## Table of band gap and lattice parameter a: crystals of space group P-3m1 that contain oxygen

We calculated the band gap and lattice parameter a of 13 crystals of space group P-3m1 that contain oxygen with LDA in CP2K and give the results in the table.

```
crystal     band gap (eV)  a (Å)
AlGaIn2O4            0.00   2.92
AlInCu2O4            0.64   3.04
La2O3                3.71   3.90
MgH2O2               4.51   3.13
GaInBi2O6            0.00   3.60
Sn2Sb2O5             0.00   3.52
Ga3InCu4O8           0.54   3.03
YScAl2O6             4.08   3.31
Na2AlGaO4            1.39   2.93
Sc2GaInO6            2.25   3.34
Zr2TiO6              1.94   3.51
Pb2Sb2O5             0.00   3.54
Ge2Sb2O5             0.00   3.42
```

Of the crystals in the table, La2O3 has the largest lattice parameter a, 3.90 Å, and AlGaIn2O4 the smallest, 2.92 Å. Sorted by band gap, the crystals show no clear pattern in their lattice parameters a. The series Ge2Sb2O5 3.42 Å, Sn2Sb2O5 3.52 Å, Pb2Sb2O5 3.54 Å differs in one element only, taken from successive rows of one group. The lattice parameter a rises throughout.